# Crystals of four elements: maximum zone-centre phonon frequency without LO shift and mean nearest-neighbour distance

6 crystals of four elements. Columns: maximum zone-centre phonon frequency without LO shift and mean nearest-neighbour distance. Values calculated with vdW-DF-cx, run in SIESTA.

```
crystal,structure,"max. phonon at Γ, no LO shift (cm⁻¹)",mean nearest-neighbour distance (Å)
Sc2GaInSe6,R3,248,2.626
MgHgTeSe,R3m,289,2.666
MgCd2SeS2,P3m1,353,2.528
ScInSiS,P3m1,321,2.576
AlAuBrN,R3m,716,2.147
GaBSbN,P-6m2,893,2.042
```

In most rows a higher maximum zone-centre phonon frequency without LO shift goes with a smaller mean nearest-neighbour distance. Exception: MgHgTeSe has the higher maximum zone-centre phonon frequency without LO shift (289 cm⁻¹ vs 248 cm⁻¹ for Sc2GaInSe6), but its mean nearest-neighbour distance is larger (2.666 Å vs 2.626 Å). Of all entries, MgHgTeSe has the largest mean nearest-neighbour distance and GaBSbN the smallest (2.666 Å and 2.042 Å).